Below you'll find the mean nearest-neighbour distance, effective electron mass and effective hole mass of 16 crystals of space group R3m. Everything was calculated in VASP 6.6.1 at the PBEsol level. The mean atomic mass is fixed by the formula alone and isn't an output of the calculations.

```json
[
  {"crystal": "Cs3RbLi2In2Br12", "mean nearest-neighbour distance (Å)": 2.9007, "electron mass (mₑ)": 0.491, "hole mass (mₑ)": 1.15, "mean atomic mass (u)": 84.3},
  {"crystal": "ZnPbS2", "mean nearest-neighbour distance (Å)": 2.4451, "electron mass (mₑ)": 0.476, "hole mass (mₑ)": 0.59, "mean atomic mass (u)": 84.2},
  {"crystal": "Cs2TeI3Cl3", "mean nearest-neighbour distance (Å)": 2.9569, "electron mass (mₑ)": 0.465, "hole mass (mₑ)": 1.53, "mean atomic mass (u)": 97.8},
  {"crystal": "GaAsO3", "mean nearest-neighbour distance (Å)": 1.8478, "electron mass (mₑ)": 0.360, "hole mass (mₑ)": 1.57, "mean atomic mass (u)": 38.5},
  {"crystal": "AlGa3P4", "mean nearest-neighbour distance (Å)": 2.3561, "electron mass (mₑ)": 0.331, "hole mass (mₑ)": 0.23, "mean atomic mass (u)": 45.0},
  {"crystal": "Al4GaAsP4", "mean nearest-neighbour distance (Å)": 2.3730, "electron mass (mₑ)": 0.324, "hole mass (mₑ)": 0.32, "mean atomic mass (u)": 37.6},
  {"crystal": "Mg2SbCl", "mean nearest-neighbour distance (Å)": 2.6304, "electron mass (mₑ)": 0.287, "hole mass (mₑ)": 0.22, "mean atomic mass (u)": 51.5},
  {"crystal": "Al3B2As5", "mean nearest-neighbour distance (Å)": 2.2413, "electron mass (mₑ)": 0.235, "hole mass (mₑ)": 0.24, "mean atomic mass (u)": 47.7},
  {"crystal": "MgZn2Ga2O6", "mean nearest-neighbour distance (Å)": 1.9516, "electron mass (mₑ)": 0.222, "hole mass (mₑ)": 0.94, "mean atomic mass (u)": 35.5},
  {"crystal": "Mg5Se4S", "mean nearest-neighbour distance (Å)": 2.5295, "electron mass (mₑ)": 0.200, "hole mass (mₑ)": 0.60, "mean atomic mass (u)": 46.9},
  {"crystal": "Be3HgSe2S2", "mean nearest-neighbour distance (Å)": 2.1857, "electron mass (mₑ)": 0.183, "hole mass (mₑ)": 0.35, "mean atomic mass (u)": 56.2},
  {"crystal": "MgZn4S5", "mean nearest-neighbour distance (Å)": 2.3295, "electron mass (mₑ)": 0.181, "hole mass (mₑ)": 0.46, "mean atomic mass (u)": 44.6},
  {"crystal": "Mg2Zn3Se2S3", "mean nearest-neighbour distance (Å)": 2.3788, "electron mass (mₑ)": 0.167, "hole mass (mₑ)": 0.40, "mean atomic mass (u)": 49.9},
  {"crystal": "MgZn3Cd3Se7", "mean nearest-neighbour distance (Å)": 2.5029, "electron mass (mₑ)": 0.084, "hole mass (mₑ)": 0.24, "mean atomic mass (u)": 79.3},
  {"crystal": "Mg2Cd2HgSe5", "mean nearest-neighbour distance (Å)": 2.6053, "electron mass (mₑ)": 0.059, "hole mass (mₑ)": 0.16, "mean atomic mass (u)": 86.9},
  {"crystal": "ZnGa4As4S", "mean nearest-neighbour distance (Å)": 2.4046, "electron mass (mₑ)": 0.044, "hole mass (mₑ)": 0.11, "mean atomic mass (u)": 67.6}
]
```

The largest mean nearest-neighbour distance in the table belongs to Cs2TeI3Cl3, at 2.9569 Å, and the smallest to GaAsO3, at 1.8478 Å. Roughly speaking, crystals with a higher mean atomic mass tend to have a larger mean nearest-neighbour distance too. One exception is ZnPbS2 against Mg2SbCl: ZnPbS2 has the higher mean atomic mass (84.2 u versus 51.5 u), but its mean nearest-neighbour distance is smaller, 2.4451 Å versus 2.6304 Å.